### Calculated maximum shift of a host atom and defect formation energy: point defects in crystals that contain indium

In GPAW, we ran PBEsol calculations on 15 point defects in crystals that contain indium. The table holds the resulting maximum shift of a host atom and defect formation energy.

| crystal | crystal structure | defect | max. shift of a host atom (Å) | defect formation energy (eV) |
|---|---|---|---|---|
| InCuSe2 | I-42d | Cu-on-Se antisite, cell of 32 atoms | 0.39 | 2.9 |
| Ga4In4SbAs7 | Amm2 | As vacancy (site 3 of 5), cell of 31 atoms | 0.50 | 2.6 |
| NbInSi2O8 | I-4m2 | Si vacancy (site 2 of 2), cell of 35 atoms | 0.20 | 14.2 |
| In2TeSe | R-3m | In vacancy, cell of 27 atoms | 0.14 | 0.1 |
| GaInAs2 | R3m | Ga-on-In antisite, cell of 28 atoms | 0.13 | −0.3 |
| Al2GaInSe6 | R3 | H interstitial, cell of 31 atoms | 0.42 | 1.1 |
| GaInTeSe | – | Se-on-Te antisite, sheet, cell of 36 atoms | 0.05 | −0.7 |
| In2Bi | P-6m2 | In vacancy (11-fold site), cell of 26 atoms | 1.69 | 0.5 |
| InCuSn2P4 | I-4 | Sn-on-Cu antisite, cell of 32 atoms | 0.30 | 2.6 |
| In5SbAs3P | Cm | Sb-on-As antisite (site 1 of 3), cell of 30 atoms | 0.15 | 0.4 |
| InAs | zinc blende | Li interstitial, cell of 33 atoms | 0.06 | −0.2 |
| GaInS3 | R32 | Ga-on-In antisite, cell of 30 atoms | 0.12 | 0.0 |
| MgIn2 | I4/mmm | Mg-on-In antisite, cell of 27 atoms | 0.08 | −0.3 |
| AlGaInAs3 | Imm2 | Li interstitial, cell of 31 atoms | 0.07 | 0.1 |
| LaLu2Ga4In5 | Pmm2 | La-on-In antisite (site 5 of 5), cell of 24 atoms | 0.31 | 0.7 |

The largest maximum shift of a host atom in the table belongs to the In vacancy in In2Bi and the smallest maximum shift of a host atom to the Se-on-Te antisite in GaInTeSe. Crystals with a higher defect formation energy tend to have a larger maximum shift of a host atom as well. One exception is the Si vacancy in NbInSi2O8, whose defect formation energy of 14.2 eV is higher than the 0.5 eV of the In vacancy in In2Bi, whilst its maximum shift of a host atom, 0.20 Å, is smaller than 1.69 Å. We treat the defects as neutral and take the pure elements as the source and sink for the exchanged atoms.